### The minimum optical phonon frequency, formation energy, volume per atom and band gap of crystals of space group P-43m that contain phosphorus, calculated

For 7 crystals of space group P-43m that contain phosphorus, the table shows minimum optical phonon frequency, formation energy, volume per atom and band gap. These are results of PBEsol calculations run in GPAW.

| crystal | min. optical phonon at Γ (cm⁻¹) | formation energy (eV/atom) | volume per atom (Å³) | band gap (eV) |
|---|---|---|---|---|
| In4Sb3P | 40.40 | −0.09 | 31.82 | 0.00 |
| In4SbP3 | 52.54 | −0.15 | 27.36 | 0.00 |
| Ga4As3P | 73.45 | −0.32 | 22.39 | 0.68 |
| Al3InP4 | 91.20 | −0.48 | 21.59 | 1.64 |
| Mg3Sb2P4 | 91.93 | −0.09 | 25.20 | 0.00 |
| Al4As3P | 93.96 | −0.46 | 22.33 | 1.23 |
| Al4AsP3 | 113.29 | −0.54 | 21.10 | 1.15 |

Broadly, as the volume per atom rises here, the minimum optical phonon frequency falls. Not every pair follows the tendency. Mg3Sb2P4 has a larger volume per atom than Ga4As3P (25.20 Å³ and 22.39 Å³), but its minimum optical phonon frequency is higher (91.93 cm⁻¹ and 73.45 cm⁻¹). Taking the 3 crystals that contain aluminium, the minimum optical phonon frequency averages 99.48 cm⁻¹, against 64.58 cm⁻¹ for the remainder.